Below are minimum direct gap and effective hole mass of 11 crystals that contain arsenic, calculated with PBE using CP2K 2026.2. Before these calculations, all structures had been relaxed with PBEsol.

| crystal | minimum direct gap (eV) | hole mass (mₑ) |
|---|---|---|
| GaIn4AsP4 (Cm) | 0.448 | 0.11 |
| Al2In3As5 (Imm2) | 0.465 | 0.09 |
| Li2TaAsO6 (R-3) | 3.157 | 2.52 |
| Al2SbAs (F-43m) | 0.504 | 0.19 |
| Al5Ga2InSb2As6 (Pm) | 0.629 | 0.29 |
| GaAs (wurtzite) | 0.423 | 0.08 |
| GaAlAs2 (P-4m2) | 1.058 | 0.16 |
| AlGa2AsP2 (Imm2) | 1.609 | 0.22 |
| Al4SbAs3 (Cm) | 0.910 | 0.26 |
| Si2As2O (Cmc2_1) | 1.290 | 0.61 |
| Cd2As3I (C2/c) | 1.155 | 0.53 |

The effective hole mass is largest for Li2TaAsO6 and smallest for GaAs, at 2.52 mₑ and 0.08 mₑ respectively. On the whole, effective hole mass follows minimum direct gap: where the minimum direct gap is larger, the effective hole mass tends to be larger. Compare GaAlAs2 with Al5Ga2InSb2As6. GaAlAs2 has the larger minimum direct gap, 1.058 eV against 0.629 eV, and still its effective hole mass of 0.16 mₑ is smaller than the 0.29 mₑ of Al5Ga2InSb2As6.